Calculated band gap, maximum zone-centre phonon frequency without LO shift and volume per atom of crystals that contain hydrogen

The table collects rVV10 results from the unnamed code for the band gap, maximum zone-centre phonon frequency without LO shift and volume per atom of 9 crystals that contain hydrogen. The calculations do not produce the mean atomic mass, which follows from the chemical formula.

| crystal | structure | band gap (eV) | max. phonon at Γ, no LO shift (cm⁻¹) | mean atomic mass (u) | volume per atom (Å³) |
|---|---|---|---|---|---|
| Au5HI4 | I4/mmm | 0.00 | 132.2 | 149 | 31.87 |
| H4C5 | P2_1/c | 2.93 | 3108.5 | 7 | 9.23 |
| HC2 | P2_1/c | 2.28 | 3117.5 | 8 | 9.46 |
| H5C9Cl | P-1 | 1.12 | 3122.9 | 10 | 10.28 |
| H9C11O | P-1 | 1.97 | 3139.0 | 7 | 9.00 |
| H2C6S2I2O | P-1 | 0.00 | 3142.6 | 31 | 16.72 |
| H10C14SNO | P2_1/c | 1.13 | 3152.9 | 9 | 9.84 |
| NiH12C12N2Cl4 | P-1 | 0.59 | 3159.3 | 12 | 11.24 |
| H9C14NO | P2_1/c | 0.44 | 3421.4 | 8 | 9.26 |

The data show a broad trend in which the band gap is smaller where the mean atomic mass is higher. The tendency does not hold for H5C9Cl and H9C14NO. With a mean atomic mass of 10 u, H5C9Cl exceeds H9C14NO (8 u) in this respect, but its band gap of 1.12 eV is larger than that of H9C14NO, which is 0.44 eV.